## Effective electron mass, minimum direct gap and formation energy across crystals that contain oxygen

Here we have 7 crystals that contain oxygen, and the table gives their effective electron mass, minimum direct gap and formation energy as we calculate them with r2SCAN+D3(BJ) in VASP 6.6.1.

| crystal | structure | electron mass (mₑ) | minimum direct gap (eV) | formation energy (eV/atom) |
|---|---|---|---|---|
| TeH5C9ClO | P-1 | 3.01 | 1.03 | −0.10 |
| W4Se5O3 | Cm | 0.50 | 1.15 | −1.05 |
| H8C16O3 | P2_12_12_1 | 2.29 | 3.10 | −0.10 |
| SO2 | Aea2 | 2.41 | 3.61 | −1.14 |
| Sb2O3 | Fd-3m | 0.56 | 3.64 | −1.49 |
| ZnAl2O4 | spinel | 0.37 | 4.85 | −2.98 |
| CO2 | Pnma | 0.76 | 7.35 | −1.35 |

The minimum direct gap runs from 1.03 eV for TeH5C9ClO up to 7.35 eV for CO2. Formation energy and minimum direct gap tend to pull in opposite directions here: a higher formation energy usually comes with a smaller minimum direct gap. Not every pair follows it. H8C16O3 has a formation energy of −0.10 eV/atom and W4Se5O3 one of −1.05 eV/atom, but the minimum direct gap of H8C16O3 is 3.10 eV, which is larger than the 1.15 eV of W4Se5O3.